### Calculated surface energy and mean nearest-neighbour distance of films that contain carbon

Calculated values (r2SCAN, the unnamed code) of the surface energy and mean nearest-neighbour distance are listed for 12 films that contain carbon.

```
crystal           crystal structure    film  surface energy (J/m²)  mean nearest-neighbour distance (Å)
LuC2(100)                    I4/mmm   3.5 Å                    1.2                                 1.66
KCSN(010)                      Pbcm   6.6 Å                    0.2                                 1.69
Sc3RuC4(100)                   Immm   6.6 Å                    2.2                                 1.84
Si4GeC(110)                     P-1   9.2 Å                    2.1                                 2.02
TaNbC2(11-20)                  R-3m   6.3 Å                    3.4                                 2.11
TiC(001)                  rock salt   6.4 Å                    1.8                                 2.12
Hf3TiC2N2(110)                 P4mm   6.8 Å                    1.6                                 2.17
Zr3NbC2N2(11-20)               R-3m   4.8 Å                    3.2                                 2.20
Hf2TiC3(110)                 I4/mmm  11.3 Å                    1.8                                 2.20
Si3Ge4C(11-20)                  R3m   5.6 Å                    0.8                                 2.21
Ta2CS(11-20)                   R-3m  11.3 Å                    2.1                                 2.26
Zr2SiC(010)                  Pmc2_1   5.0 Å                    2.1                                 2.33
```

The mean nearest-neighbour distance does not follow the surface energy in any clear way.